Calculations with UPET at the PET-OMat-S level furnish the mean nearest-neighbour distance and surface energy of the 20 films that contain germanium collected in the following table.

```
crystal,crystal structure,film,mean nearest-neighbour distance (Å),surface energy (J/m²)
CoNiSiGe(001),P2_1/m,17.6 Å,2.30,1.416
CaNi2Ge2(100),I4/mmm,4.0 Å,2.43,1.014
LiFe6Ge4(0001),R-3m,12.7 Å,2.48,1.338
CoNiGe2(010),Pmc2_1,17.9 Å,2.34,1.772
NbNiGe2(100),P4/nmm,11.0 Å,2.51,1.668
Hf2Si3Ge(100),C2,8.8 Å,2.61,1.554
Mn2RuGe(100),Ama2,6.1 Å,2.51,1.728
Be2GaCo4Ge(11-20),R-3m,3.8 Å,2.31,1.916
Pt2SiGe(010),Pmc2_1,6.0 Å,2.36,1.436
Ge2BiSbTe5(010),Cm,9.3 Å,2.85,0.138
NiGe(001),Pnma,5.8 Å,2.35,1.181
LaCoCuGe2(100),I-4m2,8.3 Å,2.48,1.099
RuGe(110),CsCl type,12.9 Å,2.58,1.173
Cu2GeS3(010),Cc,16.7 Å,2.26,0.358
MgGeN2(11-20),R3m,8.0 Å,1.87,1.163
CdGeN2(010),Pna2_1,6.9 Å,1.92,1.301
Ti2SiGe(010),C2/m,5.5 Å,2.63,1.573
MoGe2(101),I4/mmm,15.5 Å,2.67,1.449
SiGeO4(001),P-42_1m,5.6 Å,1.70,0.753
TiSiGe(010),C2/c,8.4 Å,2.57,1.374
```

Within this table, the surface energy and the mean nearest-neighbour distance show no clear relation to one another.